### Computed minimum direct gap and effective hole mass for crystals that contain lead

Each of the 10 crystals that contain lead below appears with its minimum direct gap and effective hole mass. The values come from calculations with LDA in GPAW 26.7.0. The structures we use had previously been relaxed with a different method, rev-vdW-DF2.

| crystal | minimum direct gap (eV) | hole mass (mₑ) |
|---|---|---|
| Ge3PbSe2S2 (Imm2) | 0.3 | 0.160 |
| GePbPBr (Pmn2_1) | 1.0 | 0.377 |
| PbTiO3 (P4mm) | 2.2 | 0.475 |
| HfPbO3 (P4mm) | 2.5 | 0.558 |
| PbZrO3 (P4mm) | 2.5 | 0.571 |
| GeSnPb2S4 (Pm) | 1.0 | 0.612 |
| CdPbSe2 (P3m1) | 0.9 | 0.714 |
| MgPbSe2 (P3m1) | 1.2 | 0.806 |
| SnPbBr4 (P2/m) | 1.9 | 0.963 |
| SnPbO2 (Cmc2_1) | 1.6 | 1.295 |

SnPbO2 has the largest effective hole mass in the table, 1.295 mₑ, and Ge3PbSe2S2 the smallest, 0.160 mₑ. The minimum direct gap varies from crystal to crystal without any evident link to the effective hole mass.